# Calculated work function and maximum atomic spin moment of films that contain zinc

The following table summarises the work function and maximum atomic spin moment of 9 films that contain zinc, each calculated with PBE as implemented in VASP.

| crystal | crystal structure | film | work function (eV) | max. spin moment of an atom (μB) |
|---|---|---|---|---|
| ZnAl3FeNi3(110) | P4mm | 6.2 Å | 4.68 | 1.963 |
| ZnFeNi2(110) | – | 8 Å, Fe at the surface | 4.61 | 3.063 |
| MnZn3(111) | Cu3Au type | 6.6 Å | 4.35 | 3.620 |
| ZnNi2Pt(110) | – | 8 Å, Pt at the surface | 5.39 | 0.207 |
| MnZn2Ni3(110) | – | 12 Å, Mn at the surface | 4.46 | 3.816 |
| Zn2CuO3(110) | – | 10 Å, Cu at the surface | 5.76 | 0.423 |
| ZnFeNiSn(110) | P4mm | 6.4 Å | 4.42 | 2.604 |
| ZnFeCo2(110) | P4/mmm | 4.0 Å | 4.46 | 2.824 |
| MgZn2CuO4(010) | – | 8 Å, Cu at the surface | 6.12 | 0.231 |

Looking down the table, one sees that the work function mostly runs opposite to the maximum atomic spin moment: crystals with a larger maximum atomic spin moment usually have a smaller work function. ZnFeNi2(110) is an exception to this trend: its maximum atomic spin moment is larger than that of ZnFeNiSn(110) (3.063 μB against 2.604 μB), yet its work function is larger (4.61 eV against 4.42 eV).